The density and mean nearest-neighbour distance of crystals of space group C2/m

What follows is a table of 12 crystals of space group C2/m. The density and mean nearest-neighbour distance given for each were calculated in VASP with rev-vdW-DF2.

| crystal | density (g/cm³) | mean nearest-neighbour distance (Å) |
|---|---|---|
| Ta2Mo3 | 13.127 | 2.7150 |
| ZnHgSe2 | 7.956 | 2.5970 |
| SnSb2Te4 | 6.324 | 3.0857 |
| PdGeTe3 | 6.235 | 2.6388 |
| MoSn2Se6 | 6.135 | 2.6222 |
| Sb2AsSe2 | 6.029 | 2.6149 |
| Cd2Si2Te3S3 | 5.327 | 2.5038 |
| HfSnS4 | 5.178 | 2.5578 |
| HfCl3 | 4.995 | 2.4802 |
| Si3GeO8 | 4.706 | 1.7883 |
| PdCl2 | 4.234 | 2.3219 |
| PdAs2S6 | 4.182 | 2.2858 |

The mean nearest-neighbour distance spans a range from 1.7883 Å for Si3GeO8 up to 3.0857 Å for SnSb2Te4. On the whole, the density is higher where the mean nearest-neighbour distance is larger. This is a tendency, not a strict law. The tendency does not hold for PdGeTe3 and ZnHgSe2. Here the crystal with the larger mean nearest-neighbour distance, PdGeTe3 (2.6388 Å against 2.5970 Å), has the lower density: 6.235 g/cm³ against 7.956 g/cm³.